The table lists lattice parameter b and maximum zone-centre phonon frequency without LO shift for 12 crystals of space group Pm, calculated with CHGNet 0.3.0 in the chgnet package.

```
crystal	b (Å)	max. phonon at Γ, no LO shift (cm⁻¹)
ZnCd3Se4	4.234	164.52
Ge2TeS	3.984	200.67
LaLu2BiO6	3.858	520.37
TaV2SbO10	3.840	851.29
WSnO5	3.835	846.71
LiNbFeBiO6	3.799	723.50
GaIn3N4	3.478	506.86
Mg3CdO4	3.395	513.85
WSiO5	3.234	987.64
TiIr2WO8	3.178	678.45
ZrWSi2O8	2.937	882.03
HfWSi2O8	2.930	879.74
```

In most cases, the maximum zone-centre phonon frequency without LO shift decreases as the lattice parameter b increases. An exception: the lattice parameter b of TaV2SbO10 is larger than that of Mg3CdO4 (3.840 Å against 3.395 Å), whereas its maximum zone-centre phonon frequency without LO shift is higher (851.29 cm⁻¹ against 513.85 cm⁻¹). The tendency also fails for LaLu2BiO6 and GaIn3N4. With lattice parameter b values of 3.858 Å and 3.478 Å, LaLu2BiO6 has the larger lattice parameter b, yet its maximum zone-centre phonon frequency without LO shift, 520.37 cm⁻¹, is higher than that of GaIn3N4, 506.86 cm⁻¹.